For 9 crystals that contain zinc, the band gaps were calculated with HSEsol in VASP and are given below. All calculations start from structures previously relaxed with r2SCAN. Mean atomic masses are taken from the chemical formula, not calculated. Some of the crystals exist only on paper. The calculations do not settle which can be made.

```
crystal             mean atomic mass (u)  band gap (eV)
Zn5SeS4 (I-4m2)                     53.4          2.936
ZnS (P6_3mc)                        48.7          3.285
MgZnCd2O4 (P1)                      47.3          1.904
Mg2Zn3O5 (Imm2)                     32.5          3.218
ZnIn2SiO6 (P-6m2)                   41.9          0.527
ZnIn2SnSb4 (Pmm2)                  112.6          0.000
ZnHg2Te3 (Imm2)                    141.6          0.398
ZnSiO3 (R-3)                        28.3          5.861
ZnIn2SnSb4 (I-42m)                 112.6          0.251
```

Across the table, the band gap largely falls as the mean atomic mass rises. Compare Zn5SeS4 and ZnIn2SiO6: mean atomic mass 53.4 u and 41.9 u, band gap 2.936 eV and 0.527 eV. Despite the higher mean atomic mass, Zn5SeS4 has the larger band gap. ZnSiO3 marks the upper end of the band gap range with 5.861 eV, and ZnIn2SnSb4 (Pmm2) the lower end with 0.000 eV.